For 6 crystals with the cubic perovskite structure that contain oxygen, the table gives the density, lattice parameter a and formation energy as revTPSS calculations in VASP yield them. The mean atomic mass does not come from the calculations but follows directly from the formula.

```
crystal,mean atomic mass (u),density (g/cm³),a (Å),formation energy (eV/atom)
GaInO3,46.5,7.0,3.8074,-1.1799
ScInO3,41.6,5.2,4.0396,-1.7968
BaBiO3,78.9,7.8,4.3844,-1.8911
AlInO3,38.0,6.3,3.6826,-1.9486
PbZrO3,69.3,7.9,4.1672,-2.4622
HfPbO3,86.7,10.2,4.1268,-2.5755
```

AlInO3 has the smallest lattice parameter a of the set and BaBiO3 the largest, with 3.6826 Å and 4.3844 Å. A larger lattice parameter a usually goes with a higher mean atomic mass, although the trend is not strict. ScInO3 and GaInO3 run against this trend: ScInO3 has the larger lattice parameter a (4.0396 Å against 3.8074 Å), yet its mean atomic mass is lower, 41.6 u against 46.5 u. The 3 crystals that contain indium have a mean lattice parameter a of 3.8432 Å, the others one of 4.2261 Å.